### Crystals that contain scandium compared by band gap and Poisson's ratio

Here we compare band gap and Poisson's ratio for 8 crystals that contain scandium. The values come from calculations with PBEsol, run in the unnamed code.

```
crystal        structure  band gap (eV)  Poisson's ratio
ScAl2In3N6            Cm          1.124            0.322
Sc2Ga5InN8         P-42m          2.016            0.322
NaScNCl              R3m          3.408            0.241
Sc2InN3             Immm          1.081            0.237
YScO3               Pnma          4.513            0.290
ScIn3N4            Pm-3m          0.204            0.255
YSc3Al4In4N12       P3m1          1.604            0.262
ScAg           CsCl type          0.000            0.344
```

Knowing the Poisson's ratio of a crystal here does not help predict its band gap. Compare the two ends. ScAg shows the highest Poisson's ratio, 0.344. Sc2InN3 shows the lowest Poisson's ratio, 0.237.

With PBEsol, calculated band gaps tend to be smaller than measured values.